The table below collects the density of states near the Fermi level and work function for 9 films that contain nickel, computed with r2SCAN+rVV10 in the unnamed plane-wave code. Just so it's clear where the structures come from, they had been relaxed with r2SCAN beforehand, not with the method used for these values.

```
crystal          crystal structure    film  DOS within 0.2 eV of the Fermi level (states/eV per atom)  work function (eV)
Y2Ni2Ge(100)                  Immm   8.2 Å                                                        0.7               3.549
InNiPdSb(100)               Pmn2_1   5.5 Å                                                        0.6               4.333
Ni3Ag2Sn2(010)                  Cm   4.0 Å                                                        0.9               4.475
Ti2NiPtSi2(100)             Pmn2_1   3.7 Å                                                        0.7               4.482
NbAl5Ni2(100)               I4/mmm   5.9 Å                                                        0.4               4.532
FeCo4Ni4(001)               I4/mmm   6.9 Å                                                        1.0               4.717
NiPdSiGe(001)                 P2_1   5.6 Å                                                        0.4               4.734
NiSi(001)                    P2_13  13.4 Å                                                        0.3               4.798
TlNi2S2(101)                I4/mmm  10.7 Å                                                        0.9               4.869
```

Sorting these crystals by density of states near the Fermi level tells us nothing clear about their work function. Of all the crystals here, TlNi2S2(101) gives the largest work function, 4.869 eV, and Y2Ni2Ge(100) the smallest work function, 3.549 eV.